For 12 films that contain tantalum I calculated the work function and mean nearest-neighbour distance with PBE, using the unnamed plane-wave code. The results are in the table.

\begin{tabular}{lrrrr}
\hline
crystal & crystal structure & film & work function (eV) & mean nearest-neighbour distance (Å) \\
\hline
TaIr3(111) & Cu3Au type & 9.1 Å & 5.24 & 2.6664 \\
TaW(010) & Cmmm & 13.9 Å & 4.77 & 2.7601 \\
ZrTa2N3(10-10) & P-62m & 18.3 Å & 4.75 & 2.1144 \\
TaWN2(100) & Imm2 & 5.8 Å & 4.48 & 2.0995 \\
TaW2N3(11-20) & P-6m2 & 8.7 Å & 4.43 & 2.1266 \\
Ta5Nb10As6N9(10-10) & – & 7 Å, As at the surface & 4.24 & 2.3092 \\
TaSi2(0001) & – & 11 Å, Ta at the surface & 4.19 & 2.5943 \\
TiTaN2(10-10) & P-3m1 & 5.1 Å & 4.11 & 2.0634 \\
Ta5V2N7(11-20) & – & 10 Å, V at the surface & 4.05 & 2.1358 \\
Ta5Nb2N7(11-20) & – & 10 Å, Nb at the surface & 4.00 & 2.1751 \\
Sc2Ta2GaAs(110) & F222 & 11.4 Å & 3.62 & 2.7290 \\
TaNbW(10-10) & – & 8 Å, Nb at the surface & 3.53 & 2.6925 \\
\hline
\end{tabular}

The smallest work function belonged to TaNbW(10-10) (3.53 eV) and the largest work function to TaIr3(111) (5.24 eV). I could not see any clear link between the work function and the mean nearest-neighbour distance in these results. Averaged over the 3 crystals that contain niobium, the work function was 3.92 eV. For the others the mean was 4.40 eV. A close pair in work function was TaW(010) and ZrTa2N3(10-10), at 4.77 eV and 4.75 eV. Their mean nearest-neighbour distance was not close at all: 2.7601 Å and 2.1144 Å.